**Table: band gap and mean nearest-neighbour distance of crystals of space group Pm-3m that contain hydrogen**

We look at 9 crystals of space group Pm-3m that contain hydrogen. Their band gap and mean nearest-neighbour distance were calculated with PBEsol. The code was VASP 6.6.1.

| crystal | band gap (eV) | mean nearest-neighbour distance (Å) |
|---|---|---|
| CoNi3H4 | 0.0 | 1.832 |
| Lu3TiH8 | 0.0 | 1.993 |
| LuTi3H8 | 0.0 | 1.933 |
| Mg3PH3 | 2.2 | 2.394 |
| Li4HI3 | 3.3 | 2.851 |
| Li4H3I | 3.4 | 2.494 |
| Na4H3F | 3.7 | 2.369 |
| Na4HCl3 | 4.1 | 2.752 |
| Li4HCl3 | 4.7 | 2.462 |

Crystals with a larger mean nearest-neighbour distance mostly have a larger band gap as well. The tendency does not hold for Li4HI3 and Li4HCl3. The mean nearest-neighbour distance is 2.851 Å for Li4HI3 and 2.462 Å for Li4HCl3. The band gap is 3.3 eV for Li4HI3 and 4.7 eV for Li4HCl3, so smaller for Li4HI3. Consider the 3 crystals that contain lithium. On average their band gap is 3.8 eV. The remaining crystals average 1.7 eV.